For a first look at crystals that contain platinum, the table shows the Young's modulus, Poisson's ratio and volume per atom of 15 of them, as calculated with PET-OMat-S in UPET.

| crystal | structure | Young's modulus (GPa) | Poisson's ratio | volume per atom (Å³) |
|---|---|---|---|---|
| Pd3Pt2Ge2Sn3 | P3m1 | 17 | 0.465 | 20.798 |
| Hf2PdPtSiGe | Pmm2 | 164 | 0.314 | 19.077 |
| PtSi | Pnma | 165 | 0.344 | 15.310 |
| Pd3Pt3Si2Ge | P-62m | 131 | 0.379 | 15.163 |
| ZnAl3Pt12 | P4/mmm | 189 | 0.348 | 15.055 |
| Pd2PtIrSi4 | Pm | 189 | 0.310 | 14.996 |
| FeCoPt2 | Cmmm | 226 | 0.223 | 13.755 |
| Mn2NiPt | Pmmm | 149 | 0.321 | 13.646 |
| Al2Ni3Pt3 | Fmmm | 221 | 0.314 | 13.257 |
| Co2NiPtSi2Ge2 | P4mm | 151 | 0.350 | 13.098 |
| Al2Ni2PtRu | P4mm | 175 | 0.346 | 12.928 |
| MnFe3Ni2Pt2 | Pmmm | 188 | 0.252 | 12.817 |
| NiCu2Pt | C2/m | 181 | 0.334 | 12.570 |
| MnNi5PtRu | Immm | 220 | 0.302 | 12.179 |
| CrCoPt2O4 | P-1 | 242 | 0.293 | 11.090 |

There is a tendency here: a higher Poisson's ratio usually goes along with a lower Young's modulus. Here is one case that does not fit: the Poisson's ratio is 0.348 for ZnAl3Pt12 and 0.314 for Hf2PdPtSiGe, while the Young's modulus is 189 GPa for ZnAl3Pt12 and 164 GPa for Hf2PdPtSiGe, so ZnAl3Pt12 has the higher Young's modulus of the two. The 4 crystals that contain germanium have a mean Poisson's ratio of 0.377. For the others, the mean is 0.308.